The table lists the maximum atomic spin moment and maximum gap near the Fermi level of 6 point defects in crystals that contain sodium. All values were calculated with PBE in Quantum ESPRESSO 7.5. The crystal structures were relaxed beforehand with PBEsol.

| crystal | crystal structure | defect | max. spin moment of an atom (μB) | max. gap near the Fermi level (eV) |
|---|---|---|---|---|
| NaHO | P2_1/m | 25% F, +0.75% biaxial strain in the (010) plane | 0.337 | 2.443 |
| NaS | Cmcm | 25% Ca, +1.5% biaxial strain in the (11-20) plane | 0.337 | 0.620 |
| NaLiTa2O6 | R3 | Ta vacancy (site 1 of 2), cell of 39 atoms | 0.262 | 1.036 |
| NaF | rock salt | Pb-doped, cell of 32 atoms | 0.118 | 4.949 |
| Na2TaNbO6 | R3 | Hf-doped, cell of 40 atoms | 0.102 | 4.248 |
| NaNbO3 | R-3 | Na vacancy, cell of 39 atoms | 0.095 | 4.067 |

The maximum gap near the Fermi level and the maximum atomic spin moment tend to move in opposite directions. A larger maximum gap near the Fermi level mostly comes with a smaller maximum atomic spin moment. Compare Pb-doped NaF with the Na vacancy in NaNbO3. The maximum gap near the Fermi level of Pb-doped NaF is larger, 4.949 eV against 4.067 eV. But the maximum atomic spin moment of Pb-doped NaF is larger, 0.118 μB against 0.095 μB. Pb-doped NaF has the largest maximum gap near the Fermi level here, 4.949 eV. NaS with 25% Ca has the smallest, 0.620 eV.